# Densities of states near the Fermi level for crystals of three elements

The following values are calculated, not measured: densities of states near the Fermi level for 9 crystals of three elements, obtained with PBEsol in CP2K. The geometries used here come from an earlier relaxation with r2SCAN. Note that the mean atomic mass column comes from the chemical formula, not from the calculations.

\begin{tabular}{lrrr}
\hline
crystal & structure & DOS within 0.2 eV of the Fermi level (states/eV per atom) & mean atomic mass (u) \\
\hline
PdIrGe2 & Pmc2\_1 & 0.2 & 110.97 \\
Ga8AuSb & C222 & 0.3 & 87.65 \\
TiFeO3 & R-3 & 0.4 & 30.34 \\
ZrRuSi & P-62m & 0.5 & 73.46 \\
CrMoO6 & P4/mmm & 0.5 & 30.49 \\
La2InNi2 & P4/mbm & 0.7 & 102.01 \\
Ta2Al3Co & R-3m & 0.8 & 83.63 \\
Sr2AlO4 & I4/mmm & 1.0 & 38.03 \\
Nb6AlGa & Pm-3 & 1.5 & 81.77 \\
\hline
\end{tabular}

Comparing the mean atomic mass with the density of states near the Fermi level across the table, no consistent relation emerges. For the 3 crystals that contain aluminium, the density of states near the Fermi level averages 1.1 states/eV per atom. The remaining crystals average 0.4 states/eV per atom.